For 8 crystals that contain carbon, the formation energy and mean nearest-neighbour distance were computed with VASP using r2SCAN. The values are collected in the table below.

| crystal | formation energy (eV/atom) | mean nearest-neighbour distance (Å) |
|---|---|---|
| Mo2SiC (Pmn2_1) | -0.0971 | 2.18 |
| SiSnPbC (Pm) | 0.8493 | 2.37 |
| NbMoSiC (R3m) | -0.2425 | 2.27 |
| TaVC2 (P-6) | -0.0901 | 2.07 |
| ZrTa2C3 (I4/mmm) | -0.8406 | 2.24 |
| SiGe5C4 (Cm) | 0.3517 | 2.00 |
| Si8GeC7 (Pm) | -0.0868 | 1.91 |
| NbRuMoC (P-6m2) | -0.2104 | 2.28 |

In this set, knowing the formation energy of a crystal says little about its mean nearest-neighbour distance. Within this set, SiSnPbC shows the largest mean nearest-neighbour distance and Si8GeC7 the smallest.